Below are 7 crystals that contain lithium with their effective electron masses. The values come from calculations with PW91, run in SIESTA. The mean atomic mass is fixed by the formula. It is not an output of the calculations. These calculations do not tell whether each crystal can be made. Some of them exist only on paper.

```
crystal,structure,electron mass (mₑ),mean atomic mass (u)
Ba2LiAgF6,Fm-3m,0.50,50.35
LiHf2InO6,Pmm2,0.59,57.47
LiHf2GaO6,Pmm2,0.61,52.96
Li2Al3AuO6,C2/m,0.71,32.32
Li2SnF6,P-31m,0.83,27.40
LiCr4SbO8,I-4m2,0.83,33.19
LiCr4AsO8,I-4m2,0.89,29.85
```

The effective electron mass ranges from 0.50 mₑ for Ba2LiAgF6 to 0.89 mₑ for LiCr4AsO8. A larger effective electron mass goes with a lower mean atomic mass in most cases here. One exception is LiHf2InO6 against Ba2LiAgF6. LiHf2InO6 has the larger effective electron mass (0.59 mₑ against 0.50 mₑ), but its mean atomic mass is higher: 57.47 u against 50.35 u.